# Table of crystals of space group Pm with computed maximum atomic spin moments

For 8 crystals of space group Pm, we calculated maximum atomic spin moments with r2SCAN as implemented in the unnamed code, and the results are collected below. The structures used here had already been relaxed with PBEsol. Unlike the other columns, the mean atomic mass needs no calculation, since the formula fixes it.

```
crystal       mean atomic mass (u)  max. spin moment of an atom (μB)
Nb2VWO8                      45.72                             1.419
Zn3CoO4                      39.88                             2.367
MgZnCdCuO4                   41.20                             0.630
Co3CuAg2Ir6                 134.12                             2.085
LaYCo4Cu4As4                 72.67                             1.537
CdCo3O4                      44.15                             2.416
HfVN2F2                      49.24                             0.850
Co9CuAg2                     67.47                             1.966
```

Sorting the table by mean atomic mass does not bring the maximum atomic spin moment into any clear order. A mean maximum atomic spin moment of 2.074 μB holds for the 5 crystals that contain cobalt, while the rest average 0.966 μB.